## A table of electron affinity and surface energy for films that contain sulfur

What the table holds is the electron affinity and surface energy of 14 films that contain sulfur, and every value comes from a WC calculation run in SIESTA.

```
crystal            crystal structure    film  electron affinity (eV)  surface energy (J/m²)
Ge4SnTe4S(11-20)                 R3m   4.2 Å                   3.880                  0.291
SnPbTeS(11-20)                   R3m   4.3 Å                   3.389                  0.279
CdS(110)                 zinc blende   4.1 Å                   3.580                  0.412
KAuS(100)                       Cmcm  12.5 Å                   2.462                  0.274
Zn2TeS(11-20)                    R3m   8.1 Å                   3.551                  0.302
CdZnS2(11-20)                   P3m1   3.9 Å                   3.230                  0.408
ZnCu2GeSe2S2(010)             Pmn2_1  13.2 Å                   4.442                  0.247
CuInS2(110)                    I-42d   7.9 Å                   4.387                  0.549
SnS(110)                        Pnma   7.5 Å                   4.061                  0.430
ZnS(10-10)                  wurtzite   9.8 Å                   3.430                  0.552
SnPbSeS(11-20)                   R3m  12.6 Å                   3.434                  0.410
Cd4PbS5(010)                    C2/m   7.8 Å                   4.102                  0.667
HgS(10-10)                  wurtzite  14.4 Å                   4.882                  0.283
PbS(001)                   rock salt  15.0 Å                   3.590                  0.320
```

Sorting these crystals by electron affinity tells us nothing clear about their surface energy. If we look down the electron affinity column, HgS(10-10) has the largest electron affinity, 4.882 eV, while KAuS(100) has the smallest electron affinity, 2.462 eV.